# The ionisation energy and minimum direct gap of films that contain selenium

In the following table, 10 films that contain selenium are compared by their ionisation energy and minimum direct gap, each value calculated with PBE0@PBE in GPAW. Structural relaxation had already been done with r2SCAN, and the calculations use those structures.

```
crystal         crystal structure    film  ionisation energy (eV)  minimum direct gap (eV)
MgBeSe2(11-20)               P3m1  11.6 Å                   6.753                     4.59
SrSe(110)               rock salt   8.8 Å                   5.212                     3.47
CaSe(110)               rock salt  12.5 Å                   5.391                     3.67
Cd2TeSe(11-20)               P3m1   6.7 Å                   6.473                     3.08
NaInSe2(11-20)               R-3m   4.0 Å                   6.528                     3.72
MgCdSeS(11-20)               P3m1  12.5 Å                   6.866                     3.44
Pb3Se2S(010)                 Immm   9.1 Å                   5.198                     2.04
Zn2BeSeS2(010)               Imm2  22.2 Å                   6.917                     4.43
TlSe(101)                  I4/mcm  10.8 Å                   5.636                     2.34
PbSe(001)               rock salt   9.3 Å                   5.111                     1.86
```

MgBeSe2(11-20) has the largest minimum direct gap in the table, 4.59 eV, and PbSe(001) the smallest minimum direct gap, 1.86 eV. In most cases, a crystal with a higher ionisation energy also has a larger minimum direct gap. For Cd2TeSe(11-20) and SrSe(110) the tendency does not hold. With 6.473 eV, the ionisation energy of Cd2TeSe(11-20) is higher than the 5.212 eV of SrSe(110), yet its minimum direct gap, 3.08 eV, is smaller than 3.47 eV. Close in ionisation energy (5.212 eV and 5.198 eV), the crystals SrSe(110) and Pb3Se2S(010) are far apart in minimum direct gap, at 3.47 eV and 2.04 eV.